### Formation energy, Poisson's ratio and longitudinal speed of sound of crystals of space group Cm that contain phosphorus

Calculations with PET-MAD-S 1.6, performed in UPET, provide the formation energy, Poisson's ratio and longitudinal speed of sound of the 12 crystals of space group Cm that contain phosphorus gathered in the following table.

| crystal | formation energy (eV/atom) | Poisson's ratio | longitudinal speed of sound (km/s) |
|---|---|---|---|
| Al2GaPN2 | -0.878 | 0.2588 | 8.422 |
| Al3Ga2AsP4 | -0.622 | 0.2459 | 6.440 |
| TaNb2P3 | -1.081 | 0.2298 | 6.370 |
| Nb2AsP | -0.954 | 0.2530 | 6.323 |
| Al4SbAsP2 | -0.528 | 0.2601 | 5.986 |
| TaNbAsP | -0.893 | 0.2449 | 5.598 |
| AlGaIn2P4 | -0.482 | 0.2703 | 5.485 |
| Ga4SbAsP2 | -0.378 | 0.2410 | 4.943 |
| AlIn4BAs5P | -0.236 | 0.2852 | 4.591 |
| In7AsP6 | -0.375 | 0.3020 | 4.590 |
| In4SbAsP2 | -0.304 | 0.3040 | 4.132 |
| In4BiSbP2 | -0.189 | 0.3056 | 3.670 |

On the whole, the formation energy is lower where the longitudinal speed of sound is higher, although the trend is not strict. An example of an exception is provided by Al2GaPN2 and TaNb2P3. The longitudinal speed of sound is higher for Al2GaPN2 (8.422 km/s) than for TaNb2P3 (6.370 km/s), but the formation energy is higher for Al2GaPN2, at -0.878 eV/atom against -1.081 eV/atom. Al3Ga2AsP4 and Nb2AsP form one more exception. The longitudinal speed of sound is higher for Al3Ga2AsP4 (6.440 km/s) than for Nb2AsP (6.323 km/s), whereas the formation energy of Al3Ga2AsP4 is higher, with -0.622 eV/atom against -0.954 eV/atom for Nb2AsP. The series Al4SbAsP2 -0.528 eV/atom, Ga4SbAsP2 -0.378 eV/atom, In4SbAsP2 -0.304 eV/atom shows the formation energy rising at every step as one element descends its group. A similar longitudinal speed of sound does not guarantee a similar formation energy. For Al3Ga2AsP4 and TaNb2P3, the longitudinal speeds of sound are 6.440 km/s and 6.370 km/s, while the formation energies are -0.622 eV/atom and -1.081 eV/atom. The mean formation energy is -0.976 eV/atom among the 3 crystals that contain niobium and -0.444 eV/atom among the remaining ones.

These results do not establish that each crystal can actually be made. Some of the structures considered exist only on paper.